Values of distance to the site's neighbours and substitution energy for germanium-doped crystals

The table below lists the distance to the site's neighbours and substitution energy of 11 germanium-doped crystals, calculated with r2SCAN in the unnamed plane-wave code.

| crystal | crystal structure | defect | mean distance to neighbours (Å) | substitution energy (eV) |
|---|---|---|---|---|
| Ba3SnO | Pm-3m | Ge-doped, cell of 35 atoms | 3.8266 | 0.74 |
| Hf5Si3 | P6_3/mcm | Ge-doped, cell of 48 atoms | 2.9041 | 0.12 |
| In4CuAg3Te8 | P-4 | Ge-doped, cell of 32 atoms | 2.7694 | 1.62 |
| GaCuTe2 | I-42d | Ge-doped, cell of 32 atoms | 2.7581 | 1.49 |
| TiAlCu2 | Heusler | Ge-doped, cell of 32 atoms | 2.6222 | 0.91 |
| In4SbAs2P | P3m1 | Ge-doped, cell of 32 atoms | 2.6032 | 1.01 |
| TaNbP2 | Imm2 | Ge-doped, cell of 36 atoms | 2.5909 | 1.85 |
| BaCu6As2 | P4/mmm | Ge-doped, cell of 36 atoms | 2.4387 | 0.88 |
| Cu4SnP10 | R3m | Ge-doped, cell of 30 atoms | 2.3601 | 1.29 |
| BP | I-4m2 | Ge-doped, +1.5% biaxial strain in the (001) plane, cell of 32 atoms | 2.2313 | 2.86 |
| Al3BN4 | Cmc2_1 | Ge-doped, cell of 64 atoms | 1.8706 | 3.52 |

There is a general tendency for the distance to the site's neighbours to be smaller when the substitution energy is higher. Against this tendency, the distance to the site's neighbours of Ge-doped In4CuAg3Te8 is larger than that of Ge-doped BaCu6As2, 2.7694 Å as opposed to 2.4387 Å, even though Ge-doped In4CuAg3Te8 has the higher substitution energy of the two (1.62 eV as opposed to 0.88 eV). Among these crystals, Ge-doped Al3BN4 shows the highest substitution energy (3.52 eV), while Ge-doped Hf5Si3 shows the lowest (0.12 eV).

Only neutral defects are treated, and the energies assume exchange of atoms with the pure elements.